The table below collects the band gaps for 9 crystals of four elements, computed with HSE06@PBE in GPAW 26.7.0. For the structures, we used ones already relaxed with PBE, a separate method from the one used here. Mean atomic mass is different: there is no calculation behind it, just the chemical formula.

| crystal | structure | band gap (eV) | mean atomic mass (u) |
|---|---|---|---|
| Zn3Cd3Te4Se2 | P3m1 | 0.86 | 100.14 |
| Pb6Te3Se2S | C2 | 0.91 | 151.33 |
| Cs2InTlI4 | P2/m | 3.14 | 136.58 |
| Sr2ZrPbO6 | C2/m | 3.55 | 56.97 |
| RbKNb2O6 | P4mm | 3.58 | 40.64 |
| BaCdCl2F2 | R-3m | 4.60 | 59.77 |
| KLiHI | P4mm | 4.75 | 43.49 |
| HfSi2SnO8 | C2 | 5.17 | 40.11 |
| Li4H3IO3 | P2_1/m | 5.45 | 18.70 |

If we look down the band gap column, Li4H3IO3 has the largest band gap, 5.45 eV, while Zn3Cd3Te4Se2 has the smallest band gap, 0.86 eV. Most of the time, the crystal with the larger band gap is the one with the lower mean atomic mass.

Take Pb6Te3Se2S and Zn3Cd3Te4Se2, though. The band gap of Pb6Te3Se2S is larger, 0.91 eV to 0.86 eV, but its mean atomic mass, at 151.33 u, is higher than the 100.14 u of Zn3Cd3Te4Se2. Split the table into the 4 crystals that contain oxygen and the others, and the mean band gap is 4.44 eV for the first group and 2.85 eV for the second.